The band gaps of 10 crystals with the zinc-blende structure were computed at the HSE06+SOC level with the unnamed code. The table below collects the results. These calculations started from structures that had already been relaxed with PBE. The mean atomic mass followed from the formula and was not part of the calculated results.

```
crystal	mean atomic mass (u)	band gap (eV)
SiGe	50	1.097
AlAs	51	2.030
AlSb	74	1.589
ZnS	49	3.207
ZnO	41	2.299
AlN	20	4.521
ZnTe	96	1.798
AlP	29	2.293
ZnSe	72	2.127
TiGe	60	0.622
```

AlN had the largest band gap in the table (4.521 eV), and TiGe had the smallest band gap (0.622 eV). As a tendency, the band gap was smaller for crystals with a higher mean atomic mass. ZnTe and TiGe did not follow this tendency. ZnTe had the higher mean atomic mass of the two (96 u against 60 u), but its band gap of 1.798 eV was larger than the 0.622 eV of TiGe. The comparison of ZnSe with SiGe gave another exception. ZnSe had the higher mean atomic mass, at 72 u against 50 u, and yet its band gap was larger, at 2.127 eV against 1.097 eV.